**Crystals that contain nitrogen, calculated formation energy and mean nearest-neighbour distance**

Using the unnamed code with PBEsol, we computed the formation energy and mean nearest-neighbour distance of 17 crystals that contain nitrogen. The table gives the values.

<table>
<tr><th>crystal</th><th>formation energy (eV/atom)</th><th>mean nearest-neighbour distance (Å)</th></tr>
<tr><td>ZrN (rock salt)</td><td>-1.9325</td><td>2.28</td></tr>
<tr><td>Ca2PN3 (Cmce)</td><td>-1.2579</td><td>1.90</td></tr>
<tr><td>Nb2AlN3 (C2/m)</td><td>-1.1887</td><td>2.07</td></tr>
<tr><td>Al2GaN3 (P3m1)</td><td>-1.1725</td><td>1.90</td></tr>
<tr><td>Sc3In2N5 (C2/m)</td><td>-1.1317</td><td>2.23</td></tr>
<tr><td>MgSiN2 (P3m1)</td><td>-0.9210</td><td>1.78</td></tr>
<tr><td>Hf2GeN4 (P-3m1)</td><td>-0.8116</td><td>1.92</td></tr>
<tr><td>TiMoCN (P4mm)</td><td>-0.8074</td><td>2.11</td></tr>
<tr><td>Y3AlGa2In2N8 (Cm)</td><td>-0.7344</td><td>2.18</td></tr>
<tr><td>Al3In2N5 (Immm)</td><td>-0.5387</td><td>2.10</td></tr>
<tr><td>WMoN2 (Cm)</td><td>-0.5068</td><td>2.14</td></tr>
<tr><td>BeInN (Cmce)</td><td>-0.4074</td><td>1.88</td></tr>
<tr><td>SrN6 (Fddd)</td><td>-0.2677</td><td>1.39</td></tr>
<tr><td>Ge3N4 (I-43d)</td><td>-0.1077</td><td>1.85</td></tr>
<tr><td>RuW3CN3 (P3m1)</td><td>-0.0941</td><td>2.10</td></tr>
<tr><td>TaRu6N7 (R-3)</td><td>0.3049</td><td>2.02</td></tr>
<tr><td>AgHgN (P-6m2)</td><td>0.8369</td><td>2.14</td></tr>
</table>

The formation energy did not follow the mean nearest-neighbour distance in any clear way here. The highest formation energy in the table was found for AgHgN, at 0.8369 eV/atom. The lowest formation energy was that of ZrN, at -1.9325 eV/atom. It was not shown by these calculations that all the crystals can be made. Some of them are only on paper.